The maximum zone-centre phonon frequency without LO shift, mean nearest-neighbour distance and minimum optical phonon frequency of 19 crystals that contain cadmium were determined by SevenNet-0 calculations in SevenNet and are presented below.

| crystal | max. phonon at Γ, no LO shift (cm⁻¹) | mean nearest-neighbour distance (Å) | min. optical phonon at Γ (cm⁻¹) |
|---|---|---|---|
| Mg3CdO4 (Cm) | 524.1 | 2.018 | 91 |
| TaCd3 (Cu3Au type) | 146.9 | 3.052 | 91 |
| CsCdF3 (cubic perovskite) | 325.4 | 2.473 | 70 |
| Mg4ZnCdO6 (P-3m1) | 584.3 | 2.154 | 69 |
| Li2CdSi (Heusler) | 309.7 | 2.742 | 60 |
| CdZnS2 (P3m1) | 293.9 | 2.426 | 59 |
| AlGaCdSe4 (I-4) | 335.6 | 2.471 | 58 |
| Al2CdTe2Se2 (C2) | 340.8 | 2.531 | 52 |
| YCdPd (P-62m) | 134.3 | 2.899 | 49 |
| Zn2Al2CdO6 (R3m) | 664.1 | 1.965 | 48 |
| MgZn2CdS4 (P3m1) | 331.6 | 2.400 | 46 |
| Cd2AsI (P3m1) | 195.9 | 2.715 | 29 |
| CdPtF6 (R-3m) | 579.0 | 2.023 | -28 |
| CdCu2SiO4 (P-3m1) | 708.7 | 1.895 | -40 |
| CdPb3S4 (Pmmm) | 252.0 | 2.879 | -57 |
| KLaCd2O4 (P4/mmm) | 474.5 | 2.354 | -98 |
| Ca3CdCu2O6 (P2/m) | 757.4 | 2.078 | -102 |
| SrCaCd2O4 (P4/mmm) | 543.3 | 2.304 | -161 |
| K2CdH4 (I4/mmm) | 1175.6 | 2.202 | -299 |

Of all entries, TaCd3 shows the largest mean nearest-neighbour distance, 3.052 Å, whereas the mean nearest-neighbour distance of CdCu2SiO4, 1.895 Å, is the smallest. In general, the maximum zone-centre phonon frequency without LO shift is lower where the mean nearest-neighbour distance is larger, although the relation is not strict. A counterexample is given by K2CdH4 and Mg3CdO4. With a mean nearest-neighbour distance of 2.202 Å, K2CdH4 exceeds Mg3CdO4 (2.018 Å) in this respect, but its maximum zone-centre phonon frequency without LO shift, 1175.6 cm⁻¹, is higher than the 524.1 cm⁻¹ found for Mg3CdO4.

Negative entries in the table of phonon frequencies correspond to imaginary frequencies. Their presence shows that the structure, as given, is unstable.